**A table of density of states near the Fermi level and distance to the site's neighbours for point defects in crystals that contain silicon**

Here we have 10 point defects in crystals that contain silicon, and for each one the table lists the density of states near the Fermi level and distance to the site's neighbours, all calculated with PBEsol in GPAW 26.7.0.

```
crystal  crystal structure                                            defect  DOS within 0.4 eV of the Fermi level (states/eV per atom)  mean distance to neighbours (Å)
Y5Si3             P6_3/mcm                                          8.33% Bi                                                       0.68                           3.2526
WMoSi4            I4_1/amd                        Pb-doped, cell of 24 atoms                                                       0.34                           2.8123
TiSi2                 Cmcm                                            25% Ga                                                       0.34                           2.7703
TaSi2               P6_222                                          11.1% Hf                                                       0.29                           2.7235
NiSi                  Pmmn  25% Zn, +0.75% biaxial strain in the (001) plane                                                       0.37                           2.5351
SrAlSi               P-6m2                        Ga-doped, cell of 24 atoms                                                       0.39                           2.4620
Si3C                 P-4m2                                            25% As                                                       0.16                           2.3540
Si4Ge3C              P-43m                         P-doped, cell of 32 atoms                                                       0.14                           2.3170
SiGe5C2                R3m                         B-doped, cell of 32 atoms                                                       0.11                           2.0480
Si2GeC                 R3m                         N-doped, cell of 32 atoms                                                       0.23                           2.0354
```

Of all the crystals here, Y5Si3 with 8.33% Bi gives the highest density of states near the Fermi level, 0.68 states/eV per atom, and B-doped SiGe5C2 the lowest density of states near the Fermi level, 0.11 states/eV per atom. As a rough rule in this table, a higher density of states near the Fermi level goes along with a larger distance to the site's neighbours, with some exceptions. Not every pair fits. With 0.39 states/eV per atom, Ga-doped SrAlSi has a higher density of states near the Fermi level than Pb-doped WMoSi4 (0.34 states/eV per atom), and still its distance to the site's neighbours of 2.4620 Å is smaller than that of Pb-doped WMoSi4, 2.8123 Å.